A table of computed band gaps for crystals of two elements

Using WC+SOC in Elk 10.4.9, we computed the band gaps of 6 crystals of two elements. The table summarizes these results. The crystal structures were relaxed beforehand with PBEsol. Unlike the other columns, the mean atomic mass comes from the formula.

| crystal | structure | band gap (eV) | mean atomic mass (u) |
|---|---|---|---|
| SrF2 | fluorite | 7.025 | 41.9 |
| MgTe | zinc blende | 2.068 | 76.0 |
| MnTe | NiAs type | 0.000 | 91.3 |
| BaF2 | fluorite | 6.912 | 58.4 |
| CaF2 | fluorite | 7.340 | 26.0 |
| MgF2 | fluorite | 6.291 | 20.8 |

The band gap reaches its maximum of 7.340 eV for CaF2. Its minimum, 0.000 eV, belongs to MnTe. We observe an inverse trend between the band gap and the mean atomic mass. Exceptions may occur. SrF2 and MgF2 form an exception. SrF2 leads in band gap, with 7.025 eV against 6.291 eV. Its mean atomic mass is higher nonetheless, with 41.9 u against 20.8 u. The series MgF2 6.291 eV, CaF2 7.340 eV, SrF2 7.025 eV, BaF2 6.912 eV replaces one element by its heavier group neighbours. The band gap rises at some steps and falls at others.